The following table gives effective electron mass, bulk modulus and longitudinal speed of sound for 14 crystals that contain oxygen. Each value is a calculated one. The method is r2SCAN, and the program is VASP. Whether every crystal here can be made is not shown by these calculations. Some have only been described on paper.

| crystal | structure | electron mass (mₑ) | bulk modulus (GPa) | longitudinal speed of sound (km/s) |
|---|---|---|---|---|
| Rb2NbBiO6 | Fm-3m | 0.24 | 148.6 | 6.58 |
| LaGaO3 | cubic perovskite | 0.60 | 205.4 | 7.07 |
| BaCaHf2O6 | Pmm2 | 0.62 | 158.1 | 6.06 |
| V2Cd2O7 | C2/m | 1.53 | 95.3 | 5.40 |
| Sr6Si2SO | C2/m | 0.29 | 40.9 | 4.35 |
| SrHfO3 | cubic perovskite | 0.48 | 180.1 | 6.58 |
| SnSiO4 | P-42_1m | 0.31 | 246.4 | 8.58 |
| Ca4As2O | I4/mmm | 0.30 | 62.4 | 6.02 |
| Ca4Bi2O | I4/mmm | 0.24 | 49.7 | 4.23 |
| MgSO4 | Cmcm | 0.51 | 79.9 | 7.18 |
| GaCuO2 | R-3m | 0.48 | 172.7 | 6.44 |
| Ba2GaOsO6 | Fm-3m | 1.20 | 173.8 | 6.03 |
| ZrTiAl4O10 | Amm2 | 3.96 | 188.7 | 8.81 |
| BaSrZr2O6 | P4/mmm | 0.51 | 165.0 | 7.19 |

Of all crystals here, SnSiO4 has the highest bulk modulus, with 246.4 GPa. At the other end is Sr6Si2SO, with 40.9 GPa. The longitudinal speed of sound and the bulk modulus tend to rise together. A higher longitudinal speed of sound usually goes with a higher bulk modulus. MgSO4 and Ba2GaOsO6 go against this trend. MgSO4 has the higher longitudinal speed of sound of the two, 7.18 km/s against 6.03 km/s. Yet its bulk modulus is lower: 79.9 GPa against 173.8 GPa. A mean bulk modulus of 90.1 GPa holds for the 3 crystals that contain calcium. The other crystals have a mean bulk modulus of 154.3 GPa. The longitudinal speed of sound of LaGaO3 (7.07 km/s) is close to that of MgSO4 (7.18 km/s). The bulk modulus is not. It is 205.4 GPa for LaGaO3 and 79.9 GPa for MgSO4.